Listed below are 17 films with (001) faces and their surface energy and net spin moment per atom, each computed in SIESTA 5.4.2 with PBE.

| crystal | crystal structure | film | surface energy (J/m²) | net moment per atom (μB) |
|---|---|---|---|---|
| SrRuO3(001) | Pnma | 11.2 Å | 1.123 | 0.4 |
| VO2(001) | rutile | 4.3 Å | 1.549 | 0.1 |
| CrTe(001) | rock salt | 14.3 Å | 0.378 | 2.0 |
| Fe(001) | bcc | 15.6 Å | 2.656 | 2.5 |
| Fe4B3(001) | C2/c | 7.5 Å | 3.512 | 1.0 |
| CrF2(001) | P2_1/c | 4.7 Å | 0.774 | 1.3 |
| MnFe2Co2(001) | C2/m | 13.6 Å | 2.915 | 2.4 |
| FeB(001) | Cmcm | 8.8 Å | 3.158 | 0.8 |
| MnNi2Ge2(001) | Cmcm | 14.9 Å | 0.993 | 0.7 |
| Ni(001) | fcc | 8.8 Å | 2.505 | 0.7 |
| TiFe2O5(001) | Cmcm | 5.1 Å | 0.718 | 0.9 |
| Cs2Mo(001) | Pnma | 6.3 Å | 0.277 | 1.8 |
| FeGe(001) | P2_13 | 9.3 Å | 1.271 | 0.9 |
| CoCu2(001) | I4/mmm | 11.0 Å | 1.835 | 0.6 |
| Co(001) | fcc | 8.8 Å | 2.785 | 1.7 |
| MnP(001) | Pnma | 8.8 Å | 2.004 | 0.9 |
| Fe2NiO3(001) | I4/mmm | 19.5 Å | 0.368 | 1.7 |

Within this set, the net spin moment per atom cannot be inferred from the surface energy in any clear way. The net spin moments per atom range from 0.1 μB for VO2(001) to 2.5 μB for Fe(001).